Each row is one of 9 crystals of three elements. The shear modulus, mean nearest-neighbour distance and density come from calculations with EAM. The program was LAMMPS 22 Jul 2025.

| crystal | structure | shear modulus (GPa) | mean nearest-neighbour distance (Å) | density (g/cm³) |
|---|---|---|---|---|
| Fe5Co4Ni | Cmmm | 62.8 | 2.45 | 8.4 |
| Fe6Co5Ni | Cmmm | 63.7 | 2.45 | 8.4 |
| Fe2CoNi | Cm | 46.0 | 2.51 | 8.4 |
| FeCoNi | Pmc2_1 | 52.2 | 2.50 | 8.6 |
| Al2CoPd6 | Cm | 47.0 | 2.71 | 9.4 |
| Ni2AgAu | Pmm2 | 36.7 | 2.68 | 12.2 |
| NiCu2Au | P2/m | 28.4 | 2.60 | 12.2 |
| Al2Ni3Pt3 | Pmmm | 49.8 | 2.64 | 12.6 |
| TiAu3Pt5 | Imm2 | 33.9 | 2.79 | 18.7 |

Fe6Co5Ni has the highest shear modulus in the table, at 63.7 GPa. NiCu2Au has the lowest shear modulus, at 28.4 GPa. Compare the shear modulus with the mean nearest-neighbour distance. In most cases the crystal whose shear modulus is higher has the smaller mean nearest-neighbour distance.

Al2CoPd6 and NiCu2Au break the pattern. With 47.0 GPa against 28.4 GPa, Al2CoPd6 has the higher shear modulus. Its mean nearest-neighbour distance of 2.71 Å is larger than the 2.60 Å of NiCu2Au. Al2Ni3Pt3 and Fe2CoNi also break the pattern. Al2Ni3Pt3 has the higher shear modulus, at 49.8 GPa against 46.0 GPa. Yet its mean nearest-neighbour distance is larger: 2.64 Å against 2.51 Å. For the 3 crystals that contain gold, the shear modulus averages 33.0 GPa. For all the others it averages 53.6 GPa.